### Results for crystals of space group R-3c: band gap and formation energy

For 14 crystals of space group R-3c, the band gap and formation energy were calculated with PBE, using the unnamed plane-wave code, and are collected in the table below.

| crystal | band gap (eV) | formation energy (eV/atom) |
|---|---|---|
| GdAl7Au3 | 0.0 | -0.53 |
| In2S3 | 0.3 | -0.53 |
| LaAl7Au3 | 0.0 | -0.54 |
| Fe2O3 | 0.0 | -1.19 |
| Hf3O | 0.0 | -1.32 |
| Zr3O | 0.0 | -1.39 |
| In2O3 | 1.0 | -1.53 |
| CoF3 | 0.0 | -1.72 |
| ScCoO3 | 0.4 | -2.12 |
| Sr3LiSbO6 | 3.2 | -2.37 |
| LiNbO3 | 2.5 | -2.54 |
| GdMnO3 | 0.0 | -2.55 |
| LiTaO3 | 3.3 | -2.69 |
| Sr3LiTaO6 | 3.9 | -2.82 |

Among the crystals, 4 contain lithium. Their mean formation energy is -2.60 eV/atom, while the other crystals have a mean of -1.34 eV/atom. The formation energy mostly runs against the band gap: crystals with a larger band gap generally show a lower formation energy. An exception can be seen in In2O3 and GdMnO3. With a band gap of 1.0 eV against 0.0 eV, In2O3 has the larger band gap, and still its formation energy is higher: -1.53 eV/atom against -2.55 eV/atom for GdMnO3.